### Computed effective hole mass and effective electron mass for crystals of space group P1

Using the unnamed code, the effective hole mass and effective electron mass were calculated at the r2SCAN level for 21 crystals of space group P1, and the values are summarised in the following table.

```
crystal         hole mass (mₑ)  electron mass (mₑ)
Al2In4SbAs3P2            0.186                0.10
ZnCd8Hg3Se10S2           0.207                0.07
Al5GaIn2Sb4As4           0.234                0.25
Ga2CuAgTe2SeS            0.238                0.10
ZnCd4HgSe5S              0.238                0.09
Mg2GeSnAs3P              0.240                0.12
Mg2ZnCd2HgTe6            0.268                0.12
Zn3Cd8HgSe10S2           0.273                0.10
Zn2HgTe3                 0.348                0.10
Zn2HgSe3                 0.489                0.16
ZnGa2CdCu2S6             0.489                0.16
AlGaCu2SeS3              0.554                0.20
Zn2HgS3                  0.588                0.20
AlGaIn2Se4S2             0.596                0.07
SiSn3Se7S                0.649                0.33
AlGaIn2SeS5              0.686                0.12
CsK3Tl4O4                1.951                0.44
Ta5NbO15                 2.223                2.75
ScGaSiGeO7               2.982                0.47
ScAlGa2O6                3.885                0.37
ScGa2InO6                4.053                0.32
```

Crystals with a larger effective electron mass generally have a larger effective hole mass as well. Al5GaIn2Sb4As4 and AlGaIn2Se4S2 depart from this pattern: with 0.25 mₑ against 0.07 mₑ, Al5GaIn2Sb4As4 has the larger effective electron mass, yet its effective hole mass of 0.234 mₑ is smaller than the 0.596 mₑ found for AlGaIn2Se4S2.

The mean effective electron mass is 0.87 mₑ for the 5 crystals that contain oxygen and 0.14 mₑ for those that do not. The series Zn2HgS3 0.20 mₑ, Zn2HgSe3 0.16 mₑ, Zn2HgTe3 0.10 mₑ differs only in one element, taken successively down a group, and the effective electron mass falls monotonically along it.